Table: gap between filled and empty levels and maximum atomic spin moment for point defects in crystals that contain oxygen

Each row of the table is one of 10 point defects in crystals that contain oxygen. The gap between filled and empty levels and maximum atomic spin moment are given for each. The calculations used r2SCAN+rVV10 and were run in the unnamed plane-wave code. A note on structures. These were relaxed with PBE before the calculations here.

| crystal | crystal structure | defect | gap between filled and empty levels (eV) | max. spin moment of an atom (μB) |
|---|---|---|---|---|
| ZnSiO3 | C2/m | Zn-on-Si antisite, cell of 30 atoms | 0.000 | 0.3 |
| Ba4Ti2PtO10 | Cmce | Li interstitial, cell of 35 atoms | 0.986 | 0.5 |
| NaLiTaNbO6 | R3 | Nb vacancy, cell of 39 atoms | 0.444 | 0.6 |
| La2LuYO6 | Pm | N-doped, cell of 40 atoms | 1.244 | 0.7 |
| Ni3SO6 | R3 | N-doped, cell of 40 atoms | 0.461 | 1.6 |
| Na2FeO4 | Cmcm | 25% Mg | 0.000 | 1.7 |
| CaCrO4 | I4_1/amd | Cr-on-Ca antisite, cell of 36 atoms | 0.443 | 2.7 |
| Ba2TiSnO6 | Pmm2 | Fe-doped, cell of 40 atoms | 0.918 | 3.0 |
| ScBiO3 | R3c | Mn-doped, cell of 30 atoms | 1.473 | 3.3 |
| HfZnFe2O6 | R3 | O vacancy (site 2 of 2), cell of 39 atoms | 0.075 | 3.8 |

Look at the gap between filled and empty levels and maximum atomic spin moment columns side by side. No clear trend appears in this set. Look at one pair: the Nb vacancy in NaLiTaNbO6 and the Cr-on-Ca antisite in CaCrO4. The gap between filled and empty levels hardly differs (0.444 eV, 0.443 eV). The maximum atomic spin moment differs a good deal (0.6 μB, 2.7 μB).